**Crystals that contain hafnium, formation energy and maximum zone-centre phonon frequency without LO shift**

Below are formation energy and maximum zone-centre phonon frequency without LO shift for 15 crystals that contain hafnium. The values were computed with PBEsol, using the unnamed plane-wave code.

```
crystal,structure,formation energy (eV/atom),"max. phonon at Γ, no LO shift (cm⁻¹)"
Hf3TiO8,P-4m2,-3.362,695.29
Ca3ZrHf2O9,P4/mmm,-3.228,828.64
Sr2HfSnO6,Fm-3m,-2.849,838.14
Sr2HfRuO6,I4/m,-2.650,814.07
Mg2ZrHfO6,Fm-3m,-2.586,920.34
ZrHf2TiN4,C2/m,-1.877,568.23
ZrHf3S8,P2/m,-1.485,412.02
Hf2Nb3N5,R-3m,-1.460,562.56
HfSe2,P2_1/c,-1.213,241.77
Hf6C5,C2/m,-0.973,675.42
HfBeSi,P6_3/mmc,-0.701,690.62
HfTaSi,P4/nmm,-0.695,368.61
ZrHfAsC,P4/mmm,-0.595,386.95
Hf2Ni,I4/mcm,-0.349,224.78
HfAl2,P6/mmm,-0.344,402.61
```

Mg2ZrHfO6 has the highest maximum zone-centre phonon frequency without LO shift in the table (920.34 cm⁻¹), Hf2Ni the lowest (224.78 cm⁻¹). Crystals with a higher formation energy mostly have a lower maximum zone-centre phonon frequency without LO shift. The tendency does not hold for Mg2ZrHfO6 and Hf3TiO8. Although the formation energy of Mg2ZrHfO6 (-2.586 eV/atom) is higher than that of Hf3TiO8 (-3.362 eV/atom), its maximum zone-centre phonon frequency without LO shift (920.34 cm⁻¹) is higher than that of Hf3TiO8 (695.29 cm⁻¹). The same departure occurs for HfBeSi relative to ZrHf3S8: with formation energy at -0.701 eV/atom against -1.485 eV/atom, the maximum zone-centre phonon frequency without LO shift of HfBeSi is higher, at 690.62 cm⁻¹ against 412.02 cm⁻¹. The formation energy of HfBeSi (-0.701 eV/atom) is close to that of HfTaSi (-0.695 eV/atom). Their maximum zone-centre phonon frequencies without LO shift differ clearly: 690.62 cm⁻¹ against 368.61 cm⁻¹.